The table lists elastic constant C13 and lattice parameter a for 6 crystals of space group P4/nmm that contain antimony, calculated with PBE in VASP.

| crystal | C13 (GPa) | a (Å) |
|---|---|---|
| ZnHgSb | 10.65 | 3.896 |
| LaZnSbO | 36.10 | 4.248 |
| MgAgSb | 43.89 | 4.456 |
| BaZnSbF | 29.56 | 4.482 |
| NaMgSb | 14.79 | 4.656 |
| KMgSb | 12.89 | 4.842 |

No crystal here exceeds the lattice parameter a of KMgSb, which is 4.842 Å, and none falls below that of ZnHgSb, which is 3.896 Å. Knowing the lattice parameter a of a crystal in this table tells little about its elastic constant C13.